## Calculated band gap, ionisation energy and electron affinity of films with (110) faces that contain sulfur

Below are 8 films with (110) faces that contain sulfur with their band gap, ionisation energy and electron affinity, each calculated with LDA using VASP 6.6.1. A separate method, PBE, supplies the relaxed crystal structures used here.

```
crystal,crystal structure,film,band gap (eV),ionisation energy (eV),electron affinity (eV)
AlCuS2(110),I-42d,9.4 Å,1.501,5.82,4.3
PbSnS2(110),Pmc2_1,14.8 Å,1.140,5.04,3.9
AgGaS2(110),–,"8 Å, S at the surface",1.525,6.19,4.7
Pb2SeS(110),P4/mmm,12.2 Å,1.040,4.77,3.7
CdS(110),zinc blende,10.5 Å,1.382,6.17,4.8
Ga2Ag2TeS3(110),–,"8 Å, Te at the surface",1.560,5.76,4.2
SnS(110),Pnma,5.7 Å,0.951,5.56,4.6
CdBiS2Br(110),C2/m,7.8 Å,1.868,6.39,4.5
```

The table shows a tendency for the ionisation energy to be higher when the electron affinity is larger. One exception involves CdS(110) and CdBiS2Br(110). The electron affinity of CdS(110) (4.8 eV) exceeds that of CdBiS2Br(110) (4.5 eV), while its ionisation energy (6.17 eV) is lower than that of CdBiS2Br(110) (6.39 eV).

The tendency fails for SnS(110) and AlCuS2(110) too. Here SnS(110) has the larger electron affinity, 4.6 eV against 4.3 eV, but its ionisation energy (5.56 eV) is lower than that of AlCuS2(110) (5.82 eV). At 4.8 eV, the electron affinity of CdS(110) is the largest in the table. The smallest electron affinity belongs to Pb2SeS(110), with 3.7 eV.